For 8 films that contain cobalt, the density of states near the Fermi level and net spin moment per atom were calculated in VASP with r2SCAN+rVV10. The results are tabulated here. Before these calculations, each structure was relaxed with PBEsol.

| crystal | crystal structure | film | DOS within 0.2 eV of the Fermi level (states/eV per atom) | net moment per atom (μB) |
|---|---|---|---|---|
| CoSn2(101) | I4/mcm | 4.1 Å | 0.447 | 0.443 |
| CoNiSi2(110) | Pmm2 | 6.5 Å | 0.486 | 0.157 |
| Al3Co5Pt2(110) | – | 10 Å, Pt at the surface | 0.578 | 0.639 |
| Co3Ge2(11-20) | P-6m2 | 7.8 Å | 0.626 | 0.700 |
| Fe3CoNi(001) | – | 13 Å, Co at the surface | 0.705 | 2.150 |
| MnFe2Co2(001) | Immm | 18.4 Å | 0.735 | 2.411 |
| MnCdCoSi(110) | P4mm | 3.9 Å | 0.811 | 1.246 |
| CoNi(11-20) | R-3m | 7.3 Å | 1.006 | 1.325 |

The largest net spin moment per atom belongs to MnFe2Co2(001), at 2.411 μB. The smallest net spin moment per atom belongs to CoNiSi2(110), at 0.157 μB. Where the density of states near the Fermi level is higher, the net spin moment per atom is usually larger too. MnCdCoSi(110) has a higher density of states near the Fermi level than Fe3CoNi(001) (0.811 states/eV per atom against 0.705 states/eV per atom). Its net spin moment per atom is nevertheless smaller: 1.246 μB against 2.150 μB.